For 14 crystals of space group P-3m1, the maximum zone-centre phonon frequency without LO shift and minimum optical phonon frequency below were computed with PBEsol using the unnamed plane-wave code.

```
crystal,"max. phonon at Γ, no LO shift (cm⁻¹)",min. optical phonon at Γ (cm⁻¹)
Hf2TaC2N,654,107.08
HfNb2,190,34.32
In3Rh2,202,105.15
Ta4W5,200,105.44
In2AuCl3,184,-54.52
Mg2TiO4,757,89.60
ZrVN2,575,183.86
Ti3Ta3Al2C4,674,59.21
Ta2NbP3,377,49.52
BaV2H2,1648,-244.03
Ge2SnS3,248,-73.95
Sr2TiGeO6,674,-90.36
BaGa2H2,1403,102.35
BaSr2Zr3O9,814,-138.62
```

Of all entries, ZrVN2 has the highest minimum optical phonon frequency, at 183.86 cm⁻¹, while BaV2H2 has the lowest, at -244.03 cm⁻¹. No clear link between maximum zone-centre phonon frequency without LO shift and minimum optical phonon frequency appears in these values. For the 3 crystals that contain barium, the minimum optical phonon frequency averages -93.43 cm⁻¹. For the others it averages 46.85 cm⁻¹.

Any negative phonon frequency in the table is an imaginary one, and its presence means that this form of the structure is not stable.